**The effective hole mass and band gap of crystals that contain lead**

The effective hole mass and band gap of 15 crystals that contain lead were calculated with rev-vdW-DF2 by means of Quantum ESPRESSO. The values are reported in the table below. The mean atomic mass is included for comparison. It is obtained from the formula rather than from the calculations.

| crystal | mean atomic mass (u) | hole mass (mₑ) | band gap (eV) |
|---|---|---|---|
| SnPbSeS (Amm2) | 109.2 | 0.1 | 0.66 |
| SnPbTeSe (Pmn2_1) | 133.1 | 0.2 | 0.59 |
| SiPbSbP (R3m) | 97.0 | 0.3 | 0.43 |
| Zn2PbTe3 (P3m1) | 120.1 | 0.4 | 0.69 |
| CdPbSeS (R3m) | 107.7 | 0.5 | 0.72 |
| Zn3PbO4 (R3m) | 58.4 | 0.6 | 0.91 |
| MgPbS2 (P3m1) | 73.9 | 0.7 | 1.10 |
| VInPb2O6 (Pmm2) | 67.6 | 0.7 | 1.30 |
| SnPb2I6 (P3m1) | 143.8 | 1.0 | 1.93 |
| SnPbO2 (Pma2) | 89.5 | 1.2 | 1.55 |
| MgPb2O3 (P4mm) | 81.1 | 1.8 | 1.89 |
| Sn5PbO6 (P4mm) | 74.7 | 1.8 | 0.34 |
| CaPbCl4 (P4/nmm) | 64.8 | 1.8 | 3.05 |
| PbSeO3 (P2_1/m) | 66.8 | 2.0 | 2.85 |
| CaPbF4 (P4/nmm) | 53.9 | 2.8 | 4.17 |

The values of the effective hole mass extend from 0.1 mₑ, obtained for SnPbSeS, up to 2.8 mₑ, obtained for CaPbF4. As a rule, though not without exceptions, the crystals with the larger band gaps are also those with the larger effective hole masses. Comparison of Zn3PbO4 with Sn5PbO6 shows a departure from this pattern. The band gap of Zn3PbO4 is larger (0.91 eV compared with 0.34 eV), whereas its effective hole mass is smaller (0.6 mₑ compared with 1.8 mₑ). The 3 crystals that contain sulfur have a mean effective hole mass of 0.4 mₑ, while the mean for the remaining crystals is 1.2 mₑ.